**Calculated formation energy and volume per atom for crystals of space group P3m1 that contain selenium**

Below, the formation energy and volume per atom are listed for 11 crystals of space group P3m1 that contain selenium. These values were obtained from calculations with PBE+D3(BJ) in the unnamed plane-wave code. The mean atomic mass is listed for reference. It follows from the formula and is not a result of the calculations.

| crystal | mean atomic mass (u) | formation energy (eV/atom) | volume per atom (Å³) |
|---|---|---|---|
| AlIn7Te2Se3S3 | 89 | -0.459 | 28.7 |
| Ga4TeSe3 | 80 | -0.477 | 25.8 |
| Al4TeSeS2 | 47 | -0.645 | 24.3 |
| Bi3Te2Se | 160 | -0.243 | 32.1 |
| Zr3TiSe4S4 | 64 | -1.434 | 22.2 |
| Ga3In5Te2Se2S4 | 83 | -0.473 | 27.2 |
| HfSnSe2S2 | 87 | -0.972 | 23.7 |
| Al2SeS | 41 | -0.781 | 23.0 |
| In8Te2Se3S3 | 94 | -0.448 | 29.4 |
| GaIn7TeSe7 | 97 | -0.443 | 29.4 |
| TiSn2SeS5 | 58 | -0.764 | 21.7 |

A tendency can be seen for the formation energy to be higher where the volume per atom is larger. An exception is seen with HfSnSe2S2 and TiSn2SeS5: HfSnSe2S2 has the larger volume per atom (23.7 Å³ against 21.7 Å³), yet its formation energy (-0.972 eV/atom) is lower than that of TiSn2SeS5 (-0.764 eV/atom). Averaged over the 7 crystals that contain tellurium, the formation energy comes to -0.455 eV/atom. The other crystals give a mean of -0.988 eV/atom. Of all crystals listed, Bi3Te2Se has the highest formation energy, at -0.243 eV/atom, and Zr3TiSe4S4 the lowest, at -1.434 eV/atom.